**Mean nearest-neighbour distances of crystals with the cubic perovskite structure**

For 13 crystals with the cubic perovskite structure, PBE calculations in ABINIT yield the mean nearest-neighbour distances shown in the table. The mean atomic mass does not come from the calculations. It follows directly from the formula.

| crystal | mean atomic mass (u) | mean nearest-neighbour distance (Å) |
|---|---|---|
| CsGeI3 | 117.25 | 3.26 |
| CsSnBr3 | 98.27 | 3.19 |
| KTaSe3 | 91.39 | 2.77 |
| CsGeBr3 | 89.05 | 3.03 |
| CsCdCl3 | 70.33 | 2.88 |
| PbZrO3 | 69.28 | 2.27 |
| AlBiO3 | 56.79 | 2.05 |
| CsNbO3 | 54.76 | 2.24 |
| KTaO3 | 53.61 | 2.18 |
| ZrSnO3 | 51.59 | 2.26 |
| MgSnO3 | 38.20 | 2.18 |
| LiZnF3 | 25.86 | 2.18 |
| MgMnO3 | 25.45 | 2.00 |

The mean nearest-neighbour distance and the mean atomic mass mostly increase together across the table. The trend fails for ZrSnO3 against AlBiO3: ZrSnO3 leads in mean nearest-neighbour distance (2.26 Å against 2.05 Å), but its mean atomic mass is lower (51.59 u against 56.79 u).